# Densities of states near the Fermi level for a set of crystals of two elements

The table below gives the calculated densities of states near the Fermi level of 14 crystals of two elements, obtained with PW91 in Elk 10.4.9. All structures were relaxed with PBEsol before these calculations. The mean atomic mass is not a calculated result but follows from the formula.

| crystal | mean atomic mass (u) | DOS within 0.2 eV of the Fermi level (states/eV per atom) |
|---|---|---|
| TaCo (CsCl type) | 119.9 | 1.03 |
| Nb2C (CdI2 type) | 65.9 | 0.48 |
| SrIn2 (P6_3/mmc) | 105.8 | 0.14 |
| TiAg (P4/nmm) | 77.9 | 0.58 |
| HfC (rock salt) | 95.3 | 0.14 |
| V2C (CdI2 type) | 38.0 | 0.53 |
| MoSb (WC type) | 108.9 | 0.47 |
| MoP (WC type) | 63.5 | 0.38 |
| Ta3W (P4/mmm) | 181.7 | 1.04 |
| TiSi (Pnma) | 38.0 | 0.30 |
| NbIr (Pmma) | 142.6 | 0.97 |
| LaIn2 (P6_3/mmc) | 122.8 | 0.68 |
| Be2Si (antifluorite) | 15.4 | 0.14 |
| Re3W (P4/mmm) | 185.6 | 0.91 |

In most cases a crystal with a higher mean atomic mass also has a higher density of states near the Fermi level. Not every pair fits. SrIn2 has a mean atomic mass of 105.8 u and V2C one of 38.0 u, yet the density of states near the Fermi level of SrIn2 (0.14 states/eV per atom) is lower than that of V2C (0.53 states/eV per atom).